### Computed refractive index at 589 nm and minimum direct gap for a set of crystals of three elements

This table gives refractive index at 589 nm and minimum direct gap for 6 crystals of three elements. The values are not measured. They were calculated with HSE06, using VASP 6.6.1.

\begin{tabular}{lrrr}
\hline
crystal & structure & refractive index at 589 nm & minimum direct gap (eV) \\
\hline
LaAlO3 & cubic perovskite & 2.001 & 5.054 \\
Ca2GeO4 & I4/mmm & 1.832 & 5.633 \\
AgNbO3 & P4mm & 2.293 & 3.201 \\
Ba2SnO4 & I4/mmm & 1.922 & 4.790 \\
LiNbO3 & P4mm & 1.991 & 4.205 \\
W3MoO12 & I4mm & 2.462 & 1.466 \\
\hline
\end{tabular}

The table shows a tendency for the minimum direct gap to decrease as the refractive index at 589 nm increases. Some crystals do not fit this tendency. The tendency does not hold for LaAlO3 and Ba2SnO4. For LaAlO3, the refractive index at 589 nm is 2.001 and the minimum direct gap is 5.054 eV. For Ba2SnO4, they are 1.922 and 4.790 eV. So LaAlO3 has the higher refractive index at 589 nm but the larger minimum direct gap. The largest minimum direct gap in the table belongs to Ca2GeO4 (5.633 eV), and the smallest to W3MoO12 (1.466 eV).